Here are 9 crystals of space group Pm-3m with their longitudinal speed of sound and bulk modulus. Every value was computed with PET-OMAD-S, and the runs were done in UPET.

| crystal | longitudinal speed of sound (km/s) | bulk modulus (GPa) |
|---|---|---|
| Rb3KCl4 | 3.26 | 16.70 |
| CuAg3Br4 | 3.22 | 56.02 |
| Zr4P3N | 6.38 | 148.01 |
| Sc4Sb3As | 4.77 | 73.86 |
| NbV3C4 | 9.02 | 298.13 |
| Li3AgBr4 | 3.54 | 35.50 |
| K3LiI4 | 2.58 | 13.56 |
| Sc3GaGe | 5.57 | 64.48 |
| Ca3MgS4 | 6.64 | 61.34 |

The bulk modulus and the longitudinal speed of sound follow each other fairly well. A higher bulk modulus usually means a higher longitudinal speed of sound. An exception to this trend shows up with Sc4Sb3As and Ca3MgS4. Although Sc4Sb3As has the higher bulk modulus of the two (73.86 GPa against 61.34 GPa), its longitudinal speed of sound is lower, at 4.77 km/s against 6.64 km/s. Among these crystals, NbV3C4 has the highest bulk modulus, at 298.13 GPa, while K3LiI4 has the lowest bulk modulus, at 13.56 GPa.